## Formation energy and mean nearest-neighbour distance of crystals of space group C2/m

The formation energy and mean nearest-neighbour distance of 13 crystals of space group C2/m were calculated with PBE in the unnamed code, and the results are collected in the following table.

| crystal | formation energy (eV/atom) | mean nearest-neighbour distance (Å) |
|---|---|---|
| CdPb5Te6 | -0.3843 | 3.1989 |
| CsYAg8 | 0.0327 | 2.9248 |
| Hf3Ta9In10 | 0.1172 | 2.8887 |
| TiTa2CrW2 | -0.0618 | 2.7003 |
| NbMnGe4 | -0.0914 | 2.6696 |
| Al5GaP6 | -0.3132 | 2.5271 |
| Co4NiSi10 | -0.4652 | 2.3122 |
| ZrHfCN | -1.3817 | 2.2987 |
| TaVS5 | -0.6291 | 2.2386 |
| Nb3CN2 | -0.8775 | 2.1938 |
| HfTa5N6 | -1.0019 | 2.1911 |
| TaNb4N5 | -0.9513 | 2.1722 |
| TiVCr4C4 | -0.3154 | 1.9762 |

Of all the crystals in the table, Hf3Ta9In10 has the highest formation energy, 0.1172 eV/atom, and ZrHfCN the lowest, -1.3817 eV/atom. As a rule, though not without exceptions, a higher formation energy goes together with a larger mean nearest-neighbour distance in this table.

A case that runs against it is TiVCr4C4, whose formation energy of -0.3154 eV/atom exceeds the -1.3817 eV/atom of ZrHfCN, while its mean nearest-neighbour distance of 1.9762 Å is smaller than the value for ZrHfCN, 2.2987 Å. Averaging the formation energy over the 4 crystals that contain nitrogen gives -1.0531 eV/atom, compared with -0.2345 eV/atom for the rest.